**Maximum shift of a host atom, outward shift of the neighbours and defect formation energy for a set of point defects in crystals that contain nitrogen**

For 13 point defects in crystals that contain nitrogen, maximum shift of a host atom, outward shift of the neighbours and defect formation energy were calculated with PET-MAD-S 1.6 using UPET. The results are given below.

```
crystal    crystal structure                                                                defect  max. shift of a host atom (Å)  mean outward shift of neighbours (Å)  defect formation energy (eV)
TaNb2N3                P-6m2                                   Ta-on-Nb antisite, cell of 24 atoms                            0.0                                -0.016                        -0.005
Sc2AlN3                 C2/m                            N vacancy (next to 6 Sc), cell of 35 atoms                            0.1                                 0.052                         4.980
HfN                NiAs type  Hf vacancy, +1% biaxial strain in the (0001) plane, cell of 35 atoms                            0.1                                 0.123                         3.357
ZrTiN2                  Cmmm                            Zr vacancy (site 1 of 2), cell of 31 atoms                            0.1                                 0.050                         2.809
InN                rock salt                                          In vacancy, cell of 31 atoms                            0.2                                 0.154                         4.694
YInN2                 P4/mmm                                          In vacancy, cell of 31 atoms                            0.2                                 0.207                         4.233
Al4SbPN2                  Pm                                    P-on-Sb antisite, cell of 32 atoms                            0.3                                -0.204                        -1.793
HfTi7N4                 Amm2                             N vacancy (site 1 of 3), cell of 23 atoms                            0.0                                 0.020                         4.824
HfTi5N6                P-3m1                            Ti vacancy (site 3 of 3), cell of 47 atoms                            0.1                                 0.069                         2.987
WMoN2                   Cmce                                          Mo vacancy, cell of 31 atoms                            0.1                                 0.009                         0.320
ZrHfTiN3                Imm2                                   Zr-on-Hf antisite, cell of 30 atoms                            0.0                                 0.033                         0.011
Al2Ga2PN3               P3m1                                     N-on-P antisite, cell of 32 atoms                            0.2                                -0.117                        -2.318
Hf2TiCN2               P-3m1                                          Ti vacancy, cell of 23 atoms                            0.1                                 0.099                         3.586
```

The defect formation energy ranges from -2.318 eV for the N-on-P antisite in Al2Ga2PN3 to 4.980 eV for the N vacancy in Sc2AlN3. A higher defect formation energy mostly goes with a larger outward shift of the neighbours in this table. Compared with the Hf vacancy in HfN, the N vacancy in HfTi7N4 has a higher defect formation energy (4.824 eV against 3.357 eV) but a smaller outward shift of the neighbours (0.020 Å against 0.123 Å), contrary to the tendency. A second exception is the N vacancy in Sc2AlN3 against the In vacancy in YInN2: the defect formation energy of the N vacancy in Sc2AlN3 is higher (4.980 eV against 4.233 eV), yet its outward shift of the neighbours is smaller (0.052 Å against 0.207 Å). The 3 crystals that contain aluminium have a mean defect formation energy of 0.290 eV. For the others the mean is 2.682 eV. The energies below are for neutral defects and assume that atoms are exchanged with the pure elements.